Point defects in crystals that contain tantalum: calculated defect formation energy, outward shift of the neighbours and maximum shift of a host atom

The table lists the defect formation energy, outward shift of the neighbours and maximum shift of a host atom of 15 point defects in crystals that contain tantalum, as calculated at the PET-OMAD-S level with UPET.

| crystal | crystal structure | defect | defect formation energy (eV) | mean outward shift of neighbours (Å) | max. shift of a host atom (Å) |
|---|---|---|---|---|---|
| TaSe2 | – | Se vacancy, sheet, cell of 35 atoms | 1.94 | 0.40 | 0.5 |
| Hf6Ta2TeSe14S | – | Hf vacancy (site 3 of 4), sheet, cell of 23 atoms | 5.02 | −0.09 | 0.4 |
| TaC | P6_3mc | C vacancy (site 1 of 2), cell of 31 atoms | 1.37 | −0.15 | 0.2 |
| TaInSe2 | P-6m2 | Ta-on-Se antisite, cell of 36 atoms | 4.34 | 0.00 | 0.2 |
| Ta2VN3 | P3 | Ta vacancy (site 4 of 4), cell of 35 atoms | 4.39 | 0.05 | 0.2 |
| TaWSiC | C2/m | Ta vacancy (16-fold site), +1.2% biaxial strain in the (001) plane, cell of 23 atoms | 1.45 | 0.06 | 0.2 |
| TiTaAl6 | Cmmm | Al vacancy (site 2 of 3), +1.5% biaxial strain in the (001) plane, cell of 31 atoms | 2.29 | −0.04 | 0.1 |
| Ta3Nb2C5 | C2/m | Ta vacancy (site 2 of 2), cell of 29 atoms | 4.39 | 0.02 | 0.1 |
| ZrTaC2 | Pmm2 | C vacancy (site 3 of 6), cell of 23 atoms | 1.23 | 0.08 | 0.1 |
| HfTaC2 | R-3m | C vacancy, cell of 27 atoms | 1.36 | 0.07 | 0.1 |
| TaNbP2 | Cm | Nb vacancy (site 1 of 2), cell of 23 atoms | 3.75 | −0.03 | 0.1 |
| Ta2NbC3 | P-3m1 | C vacancy (next to 3 Nb and 3 Ta), cell of 23 atoms | 0.25 | 0.06 | 0.1 |
| TaRe | Cmmm | Re-on-Ta antisite, cell of 32 atoms | 0.19 | −0.02 | 0.0 |
| Ta2Nb3N5 | P-6m2 | N vacancy (site 3 of 3), cell of 39 atoms | 3.72 | 0.01 | 0.0 |
| TaNb3N4 | P-6m2 | Ta-on-Nb antisite (site 2 of 2), cell of 32 atoms | 0.07 | −0.01 | 0.0 |

No clear relation between the outward shift of the neighbours and the defect formation energy is apparent in this table. Among the crystals listed, the outward shift of the neighbours is largest for the Se vacancy in TaSe2, at 0.40 Å, and smallest for the C vacancy in TaC, at −0.15 Å.